For 14 crystals that contain boron, we calculated the formation energy, maximum atomic spin moment and volume per atom with PBEsol in VASP, and the results are listed in the table. The mean atomic mass in the table is not a calculated result. It follows directly from the chemical formula.

| crystal | structure | mean atomic mass (u) | formation energy (eV/atom) | max. spin moment of an atom (μB) | volume per atom (Å³) |
|---|---|---|---|---|---|
| Fe2Co2BC | Pm | 42.06 | -0.026 | 1.71 | 9.22 |
| Co4NiPt3B4 | Amm2 | 76.91 | -0.146 | 1.38 | 9.94 |
| FePtB2 | Amm2 | 68.14 | -0.166 | 1.16 | 9.20 |
| MnFe2PdB2 | Cmm2 | 49.11 | -0.217 | 2.04 | 9.49 |
| Co3NiB2 | Fmm2 | 42.85 | -0.297 | 0.73 | 8.36 |
| Fe3PtB4 | Pm | 50.73 | -0.301 | 1.35 | 8.41 |
| La3Fe4Os4B6 | Fmm2 | 86.23 | -0.315 | 1.35 | 12.93 |
| MnCrB8 | P2/m | 19.34 | -0.344 | 0.55 | 7.17 |
| MnCoB | Pnma | 41.56 | -0.365 | 1.21 | 8.61 |
| MnCoB | Cm | 41.56 | -0.372 | 1.58 | 8.54 |
| Fe5SiB2 | I4/mcm | 41.12 | -0.422 | 1.86 | 9.36 |
| Fe3CoB4 | Pm | 33.71 | -0.447 | 1.19 | 7.69 |
| NdB6 | Pm-3m | 29.87 | -0.490 | 3.12 | 9.89 |
| GdNi2B2C | I4/mmm | 51.38 | -0.543 | 6.76 | 10.67 |

On the whole, maximum atomic spin moment and volume per atom move in the same direction here. Crystals with a larger maximum atomic spin moment mostly show a larger volume per atom. Fe5SiB2 and La3Fe4Os4B6 run against this: Fe5SiB2 has the larger maximum atomic spin moment (1.86 μB against 1.35 μB), yet its volume per atom is smaller (9.36 Å³ against 12.93 Å³).